Using VASP with r2SCAN+D3(BJ), I obtained distance to the site's neighbours, change in volume per atom and maximum gap near the Fermi level for 12 tin-doped crystals. These are listed in the table.

| crystal | crystal structure | defect | mean distance to neighbours (Å) | change in volume (%) | max. gap near the Fermi level (eV) |
|---|---|---|---|---|---|
| Bi4Se3 | R-3m | Sn-doped, cell of 28 atoms | 2.994 | -0.5 | 0.2 |
| ScAlSe3 | P3m1 | Sn-doped, cell of 35 atoms | 2.701 | 2.2 | 1.1 |
| SiS2 | P2_1/c | Sn-doped, cell of 36 atoms | 2.396 | 2.3 | 3.1 |
| BiI | C2/m | Sn-doped, cell of 24 atoms | 2.971 | -0.6 | 0.4 |
| GaBP2 | R3m | Sn-doped, cell of 28 atoms | 2.416 | 1.5 | 0.5 |
| GeS2 | P4_2/nmc | Sn-doped, cell of 24 atoms | 2.393 | 2.2 | 1.5 |
| BiBr3 | C2/m | Sn-doped, cell of 32 atoms | 2.792 | -0.9 | 1.5 |
| SbBr3 | R-3 | Sn-doped, cell of 32 atoms | 2.811 | -2.3 | 1.7 |
| WMoTe2SeS | Cm | Sn-doped, cell of 24 atoms | 2.789 | 2.5 | 0.3 |
| Ga3InSe3S | P3m1 | Sn-doped, cell of 32 atoms | 2.663 | 2.2 | 0.3 |
| Bi2Sb2Te5Se | Cm | Sn-doped, cell of 30 atoms | 3.101 | -1.2 | 0.4 |
| AgBiSCl2 | Cmcm | Sn-doped, cell of 30 atoms | 3.002 | -0.9 | 1.4 |

Sorting by change in volume per atom shows a tendency: the crystals with a larger change in volume per atom mostly have a smaller distance to the site's neighbours. Sn-doped WMoTe2SeS and Sn-doped GaBP2 are an exception. Sn-doped WMoTe2SeS has the larger change in volume per atom (2.5 % against 1.5 %). Yet its distance to the site's neighbours is larger, at 2.789 Å against 2.416 Å. I find the largest change in volume per atom for Sn-doped WMoTe2SeS (2.5 %) and the smallest for Sn-doped SbBr3 (-2.3 %).